Minimum direct gap, effective electron mass and effective hole mass of crystals of three elements

Minimum direct gap, effective electron mass and effective hole mass were calculated for 13 crystals of three elements with LDA in GPAW 26.7.0 and are collected below. Input structures: relaxed with r2SCAN+D3(BJ). Mean atomic mass: taken from the formula, not computed.

```
crystal,structure,minimum direct gap (eV),electron mass (mₑ),mean atomic mass (u),hole mass (mₑ)
SrCaBr4,P4/nmm,3.3,0.31,74.6,1.330
SrSnBr4,P4/nmm,2.7,0.53,87.7,0.958
ZnPS3,C2/m,2.3,0.27,38.5,0.620
ZnSn3O4,Pmm2,1.7,0.49,60.7,0.592
H4C8N,P-1,1.5,2.27,8.8,2.906
In4SeS3,P1,1.4,0.27,79.3,0.336
PtSnS4,C2/m,1.2,0.42,73.7,0.506
Hf2SnS6,C2/m,1.2,0.59,74.2,0.898
WSeS,P-6m2,0.9,0.41,98.3,0.749
Sn3Se4S2,P3m1,0.9,0.33,81.8,0.608
Sn2Se3S,P-3m1,0.9,0.32,84.4,0.540
GaIn3S4,Pm,0.7,0.14,67.8,0.256
Ga3InSe4,P3m1,0.5,0.09,80.0,0.167
```

Of all entries, H4C8N has the largest effective electron mass and Ga3InSe4 the smallest (2.27 mₑ and 0.09 mₑ). Where the effective hole mass is larger, the effective electron mass is mostly larger too. SrCaBr4 and ZnSn3O4 go against the trend. Effective hole mass: 1.330 mₑ and 0.592 mₑ. Effective electron mass: 0.31 mₑ and 0.49 mₑ, so the effective electron mass of SrCaBr4 is smaller.